# Results for point defects in crystals that contain sulfur: change in volume per atom and distance to the site's neighbours

For 19 point defects in crystals that contain sulfur, I calculated the change in volume per atom and distance to the site's neighbours with PET-OMat-S in UPET 0.3.1, and the results are in the table below.

```
crystal     crystal structure                                                              defect  change in volume (%)  mean distance to neighbours (Å)
HgS               zinc blende                                                            12.5% Cl                 3.614                            2.911
AgBS2                   I-42d                                                              25% Pb                 2.327                            2.859
Cd3TeS2                  P3m1  Bi-doped, −3% biaxial strain in the (0001) plane, cell of 24 atoms                 1.115                            2.855
Sc2CdS4                spinel                                                            12.5% Sb                 4.514                            2.845
Cd3Hg2S5                  R3m                                                               5% Bi                 2.322                            2.819
ReMoTe2S2                Imm2                                                            6.25% Sb                 0.556                            2.683
V5S4                     I4/m                                          Te-doped, cell of 27 atoms                 2.809                            2.667
Zn5Cd2Te6S                R3m                                                              20% Ga                 2.113                            2.657
Zn3HgS4                    Pm   Sb-doped, +2% biaxial strain in the (010) plane, cell of 32 atoms                 1.732                            2.570
Cd2SeS                   P3m1                  11.1% As, −2.4% biaxial strain in the (0001) plane                −0.002                            2.562
BeCd3S4                 P-43m                                          Bi-doped, cell of 32 atoms                 3.287                            2.502
Cd3HgS4                 P-43m                                          Au-doped, cell of 32 atoms                −0.594                            2.501
Zn4Te2SeS                Amm2                                                              25% Cu                −3.836                            2.486
TiNbS4                   Cmmm                                           P-doped, cell of 24 atoms                 0.452                            2.455
NiS2                     Pa-3                                                            6.25% Se                 1.161                            2.378
MgHgS2                   P3m1                                                              25% Ga                −1.447                            2.365
CuAsS                    Pnma                                                               25% P                −2.572                            2.323
ZnCo2S4                spinel                                           P-doped, cell of 28 atoms                −0.023                            2.264
LaSO                     Cmce                                                               25% N                −4.310                            1.667
```

Where the distance to the site's neighbours is larger, the change in volume per atom tends to be larger too. Bi-doped Cd3TeS2 doesn't follow this. Its distance to the site's neighbours is larger than that of Bi-doped BeCd3S4 (2.855 Å against 2.502 Å), yet its change in volume per atom, 1.115 %, is smaller than the 3.287 % of Bi-doped BeCd3S4.